For 11 crystals of four elements, the effective electron mass and effective hole mass were calculated with LDA, using GPAW with local orbitals. The results are collected in the table that follows. All structures entered the calculations already relaxed, the relaxation having been done with rev-vdW-DF2. The mean atomic mass is included for reference. It depends only on the formula and not on any calculation.

```
crystal     structure  electron mass (mₑ)  hole mass (mₑ)  mean atomic mass (u)
PtSn2SeS5        P3m1                0.37             1.4                  74.6
ScGe2BiS5        P3m1                0.72             1.0                  62.2
Zn2GePbO4        P4mm                0.74             0.8                  59.3
InGe2BiS5        P3m1                0.27             0.8                  69.9
HfSn2SeS5        P3m1                0.45             0.6                  72.8
GePbPBr        Pmn2_1                0.31             0.4                  97.7
Ge8Te2Se5S         Pm                0.21             0.4                  78.9
Ge2Sn2TeS3         Pm                0.34             0.3                  75.8
GeBi2Sb2S7      P-3m1                0.22             0.3                  79.9
GeBi3SbTe7       P3m1                0.12             0.1                 142.9
Ge2BiSbTe5       P3m1                0.10             0.1                 123.8
```

Among these crystals, Zn2GePbO4 has the largest effective electron mass, at 0.74 mₑ, and Ge2BiSbTe5 the smallest, at 0.10 mₑ. Crystals with a higher mean atomic mass tend, on the whole, to have a smaller effective electron mass.

The tendency does not hold everywhere. For PtSn2SeS5, the mean atomic mass is 74.6 u, above the 69.9 u of InGe2BiS5, but the effective electron mass of PtSn2SeS5, 0.37 mₑ, is larger than that of InGe2BiS5, 0.27 mₑ. For the 3 members of the table that contain antimony, the mean effective electron mass comes to 0.15 mₑ. The other crystals reach a mean of 0.43 mₑ.

Not every crystal in this list is known to be obtainable, and calculations of this sort cannot decide the question. A few exist only on paper.